# Crystals of three elements compared by density and formation energy

Below are 15 crystals of three elements with their density and formation energy, as calculated using the unnamed code with r2SCAN.

| crystal | structure | density (g/cm³) | formation energy (eV/atom) |
|---|---|---|---|
| Ce2CuO4 | I4/mmm | 7.24 | -2.95 |
| TiVAs | P4/nmm | 6.02 | -0.51 |
| TiPbS3 | cubic perovskite | 5.41 | -0.96 |
| ZrNi2Si2 | I4/mmm | 6.48 | -0.85 |
| NiPd2Sn4 | Cm | 8.99 | -0.33 |
| ScWO4 | Cmmm | 7.00 | -2.85 |
| Al4Sb3As | Pm-3m | 5.11 | 0.01 |
| ThOsSi3 | I4mm | 9.39 | -0.69 |
| W7MoN8 | Imm2 | 15.38 | -0.30 |
| MgCd3Ge2 | Pn-3m | 6.18 | -0.02 |
| MgGa2O4 | R3m | 5.28 | -2.36 |
| Ti3CrN4 | Pm-3m | 5.59 | -1.66 |
| Cu3Ag3Sn2 | P2_1/m | 9.42 | 0.07 |
| NbMo2N3 | P6_322 | 8.83 | -0.72 |
| ZrTi2C | Cmmm | 5.18 | -0.52 |

The highest formation energy in the table belongs to Cu3Ag3Sn2 (0.07 eV/atom), the lowest to Ce2CuO4 (-2.95 eV/atom). Across these crystals, formation energy shows no clear dependence on density. MgGa2O4 and ZrTi2C have nearly the same density (5.28 g/cm³ and 5.18 g/cm³) but clearly different formation energies (-2.36 eV/atom and -0.52 eV/atom).